Lattice parameter a and formation energy of crystals of the Cu3Au type, computed values

The lattice parameter a and formation energy of the 14 crystals of the Cu3Au type in the following table are calculated values, obtained with MACE-MPA-0 as implemented in MACE.

```
crystal   a (Å)  formation energy (eV/atom)
La3Pb    5.0755                       -0.39
LaSn3    4.8003                       -0.59
NbAg3    4.1987                        0.50
Li3Cd    4.1911                       -0.17
TaAg3    4.1720                        0.60
VAg3     4.1345                        0.37
Ti3Au    4.0675                       -0.23
Nb3Ni    4.0304                        0.06
Ti3Cu    3.9659                        0.02
ZnPt3    3.9270                       -0.33
PdRh3    3.8660                        0.09
Al3Ir    3.8581                       -0.46
Al3Ni    3.8061                       -0.22
AlFe3    3.6187                       -0.18
```

The values give no clear sign that the formation energy depends on the lattice parameter a here. In the series VAg3 0.37 eV/atom, NbAg3 0.50 eV/atom, TaAg3 0.60 eV/atom, each step down the group brings an increase in the formation energy. Of all the crystals in the table, TaAg3 shows the highest formation energy (0.60 eV/atom) and LaSn3 the lowest (-0.59 eV/atom).